## Comparison of films that contain oxygen by ionisation energy and band gap

The table lists ionisation energy and band gap for 9 films that contain oxygen, calculated with PBE+D3(BJ) in SIESTA. Structure relaxation precedes these calculations and uses PBE.

| crystal | crystal structure | film | ionisation energy (eV) | band gap (eV) |
|---|---|---|---|---|
| K4I2O(100) | I4/mmm | 13.4 Å | 2.5 | 1.224 |
| AlGaCu2O4(11-20) | P-3m1 | 4.4 Å | 4.8 | 0.933 |
| Mg2ZnCdO4(11-20) | R3m | 4.7 Å | 5.0 | 1.146 |
| MgAlInO4(11-20) | R3m | 8.3 Å | 5.6 | 1.764 |
| LaLuO3(001) | Pnma | 11.6 Å | 4.8 | 3.239 |
| Mg3ZnO4(11-20) | R-3m | 7.6 Å | 4.3 | 1.317 |
| MgZnO2(11-20) | R-3m | 6.1 Å | 4.7 | 0.926 |
| LaAgO2(11-20) | P6_3/mmc | 3.8 Å | 4.5 | 2.939 |
| Ga2O3(0001) | R-3c | 9.1 Å | 6.8 | 2.574 |

Sorted by ionisation energy, the crystals show no clear pattern in band gap. Crystals that contain zinc (3 in the table) average 1.130 eV in band gap, against 2.112 eV for the others.